For each of 13 point defects in crystals that contain zirconium, we calculated the distance to the site's neighbours and density of states near the Fermi level with rVV10, using the unnamed plane-wave code, and the results are collected in the table below.

| crystal | crystal structure | defect | mean distance to neighbours (Å) | DOS within 0.4 eV of the Fermi level (states/eV per atom) |
|---|---|---|---|---|
| ZrMo3Te8 | Pm | P-doped, cell of 24 atoms | 2.504 | 0.593 |
| ZrWTe2S2 | P-6m2 | As-doped, cell of 24 atoms | 2.561 | 0.532 |
| ZrSnTe4 | P-3m1 | Bi-doped, cell of 24 atoms | 3.109 | 0.522 |
| ZrMoTe4 | P2_1/m | 25% Ta | 2.849 | 0.449 |
| Zr2TiSe4S2 | P3m1 | Ta-doped, cell of 36 atoms | 2.636 | 0.370 |
| ZrMoSe4 | P-6m2 | Sb-doped, cell of 24 atoms | 3.092 | 0.344 |
| ZrN | rock salt | B-doped, cell of 32 atoms | 2.320 | 0.336 |
| ZrPtTeS3 | P3m1 | 3.7% As | 2.546 | 0.315 |
| ZrHfTe2Se2 | P2/m | I-doped, cell of 24 atoms | 3.049 | 0.312 |
| Zr3PtTe4S4 | Pm | As-doped, cell of 24 atoms | 2.685 | 0.307 |
| ZrTiSe4 | P2/m | S-doped, cell of 24 atoms | 2.498 | 0.295 |
| Zr2HfTe2Se2S2 | C2 | Ta-doped, cell of 27 atoms | 2.669 | 0.285 |
| ZrSe3 | P2_1/m | 4.17% Bi | 3.143 | 0.258 |

There is no obvious tendency connecting density of states near the Fermi level and distance to the site's neighbours in this table, so one cannot be used to guess the other. The distance to the site's neighbours ranges from 2.320 Å for B-doped ZrN up to 3.143 Å for ZrSe3 with 4.17% Bi.